Crystals of space group P3m1 that contain germanium: density and volume per atom

For 6 crystals of space group P3m1 that contain germanium, the table gives the density and volume per atom as calculated with PBEsol in CP2K. Unlike the other columns, the mean atomic mass is not a calculated result but follows from the formula.

| crystal | density (g/cm³) | mean atomic mass (u) | volume per atom (Å³) |
|---|---|---|---|
| Ge11Sn | 5.103 | 76.47 | 24.89 |
| Si3Ge5 | 4.170 | 55.93 | 22.27 |
| BaAlGeH | 4.595 | 59.49 | 21.50 |
| SiGe7 | 4.788 | 67.06 | 23.26 |
| GePb | 8.314 | 139.91 | 27.95 |
| CdGeSbN | 5.961 | 80.20 | 22.34 |

The volume per atom is largest for GePb and smallest for BaAlGeH: 27.95 Å³ against 21.50 Å³. Where the volume per atom is larger, the mean atomic mass tends to be higher too. Compare Ge11Sn and CdGeSbN. The volume per atom of Ge11Sn is larger, 24.89 Å³ against 22.34 Å³, but its mean atomic mass is lower: 76.47 u against 80.20 u.